## Bulk modulus, formation energy and Young's modulus, crystals of three elements

Listed here are 9 crystals of three elements and their bulk modulus, formation energy and Young's modulus, each value calculated by SevenNet with SevenNet-l3i5.

| crystal | structure | bulk modulus (GPa) | formation energy (eV/atom) | Young's modulus (GPa) |
|---|---|---|---|---|
| Al2Cu2Pt | R3m | 149.39 | -0.3202 | 131.10 |
| Nb4AsP3 | C2 | 187.55 | -0.9256 | 247.50 |
| VCo3Si4 | R3 | 195.09 | -0.5359 | 191.94 |
| Mn3FeSb4 | P2/m | 45.54 | -0.0093 | 79.58 |
| CuAg2Mo2 | I4mm | 175.14 | 0.4591 | 107.52 |
| ScFeCo | Imma | 103.02 | -0.3691 | 92.43 |
| Mg5Zn2O7 | Immm | 151.32 | -2.3027 | 218.78 |
| MnFeNi2 | Pmmm | 141.26 | -0.0580 | 167.50 |
| B2SbN3 | Cmc2_1 | 70.18 | -0.3691 | 85.60 |

A higher Young's modulus generally goes with a lower formation energy here, though not in every case. MnFeNi2 and ScFeCo go against this: MnFeNi2 has the higher Young's modulus (167.50 GPa against 92.43 GPa) but the higher formation energy (-0.0580 eV/atom against -0.3691 eV/atom). The highest formation energy belongs to CuAg2Mo2 (0.4591 eV/atom), the lowest formation energy to Mg5Zn2O7 (-2.3027 eV/atom).